Crystals that contain aluminium: band gaps

This report covers 7 crystals that contain aluminium. Their band gaps were obtained from MS2 calculations carried out with GPAW. Before these calculations, the structures had already been relaxed with HSE06. The mean atomic mass is included for reference and is simply worked out from the formula of each crystal.

| crystal | structure | band gap (eV) | mean atomic mass (u) |
|---|---|---|---|
| AlCdAgHgTe4 | I-4 | 0.80 | 119.8 |
| AlCd2AgSe4 | I-42m | 1.16 | 84.4 |
| Al2CuAsTe2 | I-4m2 | 1.09 | 74.6 |
| AlAgSe2 | I-42d | 1.66 | 73.2 |
| Al2CuAsSe2 | I-4m2 | 1.07 | 58.4 |
| Al3CuP2Te2 | P-4m2 | 0.73 | 57.7 |
| AlN | wurtzite | 4.62 | 20.5 |

Among these crystals, Al3CuP2Te2 has the smallest band gap, 0.73 eV, while AlN has the largest band gap, 4.62 eV. For this set of crystals there is no obvious connection between the band gap and the mean atomic mass.